Calculations with PBE in VASP 6.6.1 gave the formation energy, mean nearest-neighbour distance and maximum atomic spin moment listed here for 8 crystals of four elements.

```json
[
  {"crystal": "MnHg5Te4Se2", "structure": "Cm", "formation energy (eV/atom)": -0.182, "mean nearest-neighbour distance (Å)": 2.7092, "max. spin moment of an atom (μB)": 4.2},
  {"crystal": "Co2Ag3PdSn2", "structure": "Pm", "formation energy (eV/atom)": 0.090, "mean nearest-neighbour distance (Å)": 2.6817, "max. spin moment of an atom (μB)": 1.6},
  {"crystal": "LaGa2FePt", "structure": "I-4m2", "formation energy (eV/atom)": -0.578, "mean nearest-neighbour distance (Å)": 2.6676, "max. spin moment of an atom (μB)": 2.5},
  {"crystal": "VMnZnAl9", "structure": "P-6m2", "formation energy (eV/atom)": -0.033, "mean nearest-neighbour distance (Å)": 2.6366, "max. spin moment of an atom (μB)": 1.8},
  {"crystal": "ScIn3Fe2S8", "structure": "R-3m", "formation energy (eV/atom)": -0.673, "mean nearest-neighbour distance (Å)": 2.4156, "max. spin moment of an atom (μB)": 3.3},
  {"crystal": "ZrHfV2O8", "structure": "C222", "formation energy (eV/atom)": -2.856, "mean nearest-neighbour distance (Å)": 1.9696, "max. spin moment of an atom (μB)": 1.0},
  {"crystal": "Sr2RuPbO6", "structure": "I4/m", "formation energy (eV/atom)": -1.756, "mean nearest-neighbour distance (Å)": 2.1308, "max. spin moment of an atom (μB)": 1.7},
  {"crystal": "Mn2CoNiSb2", "structure": "R3m", "formation energy (eV/atom)": -0.161, "mean nearest-neighbour distance (Å)": 2.5250, "max. spin moment of an atom (μB)": 3.5}
]
```

Where the mean nearest-neighbour distance was larger, the formation energy was usually higher too. MnHg5Te4Se2 and VMnZnAl9 went against this. MnHg5Te4Se2 had the larger mean nearest-neighbour distance, 2.7092 Å against 2.6366 Å, but its formation energy, -0.182 eV/atom, was lower than the -0.033 eV/atom of VMnZnAl9. For the crystals that contain manganese, 3 in all, the mean formation energy came to -0.125 eV/atom. The others averaged -1.155 eV/atom. The lowest formation energy in the table belonged to ZrHfV2O8 (-2.856 eV/atom), the highest to Co2Ag3PdSn2 (0.090 eV/atom).